### Calculated Poisson's ratio, estimated Vickers hardness, minimum optical phonon frequency and longitudinal speed of sound of crystals that contain phosphorus

Here you find 15 crystals that contain phosphorus with their Poisson's ratio, estimated Vickers hardness, minimum optical phonon frequency and longitudinal speed of sound, each calculated with PET-OMat-S in UPET.

\begin{tabular}{lrrrrr}
\hline
crystal & structure & Poisson's ratio & estimated Vickers hardness (GPa) & min. optical phonon at Γ (cm⁻¹) & longitudinal speed of sound (km/s) \\
\hline
B4PN3 & Cm & 0.17 & 36 & 289.7 & 13.338 \\
GaB5As3P3 & P3m1 & 0.21 & 13 & 59.5 & 7.433 \\
B4Sb2AsP & Pm & 0.17 & 15 & 121.1 & 6.877 \\
Al2BAs2P & P3m1 & 0.25 & 8 & 81.4 & 6.588 \\
Al3As2P & Imm2 & 0.26 & 6 & 95.0 & 6.290 \\
AlGa4P5 & I-4 & 0.23 & 7 & 112.2 & 6.229 \\
Al4As3P & P-43m & 0.26 & 6 & 97.9 & 6.161 \\
Al7Sb2As2P3 & R3m & 0.26 & 5 & 35.8 & 5.807 \\
Al2GaAs2P & Cm & 0.25 & 6 & 85.1 & 5.794 \\
Al2InAsP2 & Imm2 & 0.27 & 6 & 79.2 & 5.760 \\
AlGa4Sb3P2 & R3m & 0.25 & 5 & 35.5 & 4.530 \\
Ga3In3As4P2 & Cm & 0.26 & 5 & 42.0 & 4.434 \\
GaIn3SbP3 & Pmm2 & 0.28 & 4 & 42.1 & 4.312 \\
In4SbAs2P & Cm & 0.28 & 4 & 37.1 & 3.868 \\
In6Sb5P & P-4m2 & 0.30 & 3 & 29.6 & 3.537 \\
\hline
\end{tabular}

Of all entries, B4PN3 shows the highest minimum optical phonon frequency (289.7 cm⁻¹) and In6Sb5P the lowest (29.6 cm⁻¹). In general, a higher estimated Vickers hardness goes with a higher minimum optical phonon frequency in this table. GaB5As3P3 does not fit this tendency: its estimated Vickers hardness is higher than that of Al4As3P (13 GPa against 6 GPa), yet its minimum optical phonon frequency is lower, 59.5 cm⁻¹ against 97.9 cm⁻¹. The trend also fails for Al7Sb2As2P3 and GaIn3SbP3. Here Al7Sb2As2P3 reaches a higher estimated Vickers hardness than GaIn3SbP3 does (5 GPa and 4 GPa), while the minimum optical phonon frequency of Al7Sb2As2P3 is lower than that of GaIn3SbP3 (35.8 cm⁻¹ and 42.1 cm⁻¹).